Listed below are 15 films with (001) faces and their band gap and ionisation energy, each computed in GPAW with HSE06@PBE. The geometries were taken from an earlier relaxation with PBEsol.

```
crystal,crystal structure,film,band gap (eV),ionisation energy (eV)
SiO2(001),rutile,5.4 Å,6.276,9.3
KBrO4(001),I4_1/a,13.0 Å,5.196,9.0
SnO2(001),Pa-3,10.2 Å,2.029,8.6
YNbO4(001),P2/c,5.3 Å,6.076,8.5
Li2PtF6(001),P4_2/mnm,4.6 Å,4.672,8.3
NbAlO4(001),C2/m,12.3 Å,5.333,8.1
NaBr(001),rock salt,14.8 Å,5.367,7.2
ZrO2(001),rutile,4.8 Å,4.364,5.9
BaSrSnO4(001),–,"13 Å, Sr at the surface",4.153,5.8
RuSe2(001),Pa-3,11.9 Å,1.190,5.6
ZnP2(001),P4_12_12,18.4 Å,2.126,5.5
Ir2SbAsS2(001),P2_1,17.7 Å,1.054,5.4
Ge(001),P4_32_12,"10.5 Å, H-capped",1.685,5.3
PdPtSe4(001),P2_1/c,11.8 Å,0.742,5.2
BaO(001),rock salt,11.2 Å,3.298,4.2
```

The smallest band gap was calculated for PdPtSe4(001), 0.742 eV, whereas SiO2(001) reaches the largest band gap in the set, 6.276 eV. The ionisation energies roughly follow the band gaps, with the higher ionisation energies found mostly among the crystals of larger band gap. A counterexample is NaBr(001), whose band gap (5.367 eV) is larger than that of SnO2(001) (2.029 eV) but whose ionisation energy (7.2 eV) is lower than the value for SnO2(001) (8.6 eV). Separating the 8 crystals that contain oxygen from the others gives mean band gaps of 4.591 eV and 2.405 eV, respectively.